Calculations with r2SCAN in VASP 6.6.1 were carried out for 12 crystals that contain aluminium, and the resulting density and mean nearest-neighbour distance are tabulated below. The mean atomic mass is included for reference. It is fixed by the formula and does not come from the calculations.

```
crystal         structure  density (g/cm³)  mean atomic mass (u)  mean nearest-neighbour distance (Å)
AlH2F              P4/mmm            1.947                    12                                 1.71
TaAlO4             Cmc2_1            6.334                    45                                 1.84
BaAl2Pb3Bi2O12       I4mm            8.888                    71                                 2.12
AlGaInBP4              Pm            3.756                    43                                 2.21
ScMn2AlC           P4/mmm            4.303                    39                                 2.26
AlCuSe2          P6_3/mmc            4.702                    62                                 2.33
AlGaInP3               Cm            3.832                    51                                 2.39
AlGaCdTe2S2            C2            4.521                    75                                 2.42
MgAl3Si8             R-3m            2.568                    27                                 2.50
Al3InBi3As             Cm            6.020                   112                                 2.64
TiAl2                Cmmm            3.590                    34                                 2.72
ScAlSb2            P4/mmm            5.244                    79                                 2.89
```

If the crystals are compared pairwise, the one with the higher mean atomic mass mostly also has the higher density. Exceptions do occur. For AlGaCdTe2S2, a mean atomic mass of 75 u is found together with a density of 4.521 g/cm³, and for TaAlO4, a mean atomic mass of 45 u together with a density of 6.334 g/cm³. Thus AlGaCdTe2S2 has the higher mean atomic mass, but its density is lower. Although the atoms of AlGaCdTe2S2 are heavier, AlGaCdTe2S2 is the less dense of the two. This is explained by the volume per atom: 27.726 Å³ for AlGaCdTe2S2 against 11.882 Å³ for TaAlO4. Since density is mean atomic mass divided by volume per atom, the larger volume more than makes up for the heavier atoms. The highest density in the table is found for BaAl2Pb3Bi2O12, at 8.888 g/cm³, and the lowest density for AlH2F, at 1.947 g/cm³.